For 8 films that contain iridium, the mean nearest-neighbour distance, work function and surface energy were calculated with r2SCAN, using the unnamed plane-wave code, and are collected in the table below.

| crystal | crystal structure | film | mean nearest-neighbour distance (Å) | work function (eV) | surface energy (J/m²) |
|---|---|---|---|---|---|
| VIr3(311) | Cu3Au type | 3.4 Å | 2.4764 | 4.726 | 3.298 |
| CoIrSi2(100) | P2_1 | 9.2 Å | 2.2941 | 4.852 | 2.299 |
| YIr2Si2(100) | I4/mmm | 12.0 Å | 2.4963 | 4.461 | 2.247 |
| Ti3In3Ir2(10-10) | P-62m | 19.0 Å | 2.6902 | 4.168 | 1.871 |
| Cu5Ir(100) | C2/m | 12.5 Å | 2.5282 | 5.058 | 1.725 |
| LaIrGe3(100) | I4mm | 6.7 Å | 2.5769 | 4.077 | 1.070 |
| IrSnSe(001) | P2_1/c | 8.9 Å | 2.4794 | 4.812 | 1.048 |
| BaIrGe(100) | P4/nmm | 8.4 Å | 2.6631 | 2.662 | 0.782 |

With 2.6902 Å, the mean nearest-neighbour distance of Ti3In3Ir2(10-10) is the largest in the table. The mean nearest-neighbour distance of CoIrSi2(100), 2.2941 Å, is the smallest. As a tendency, a larger work function goes with a smaller mean nearest-neighbour distance. A few crystals may depart from it. Not every pair follows the tendency. Cu5Ir(100) has the larger work function (5.058 eV, compared with 4.726 eV for VIr3(311)), yet its mean nearest-neighbour distance is larger (2.5282 Å, compared with 2.4764 Å).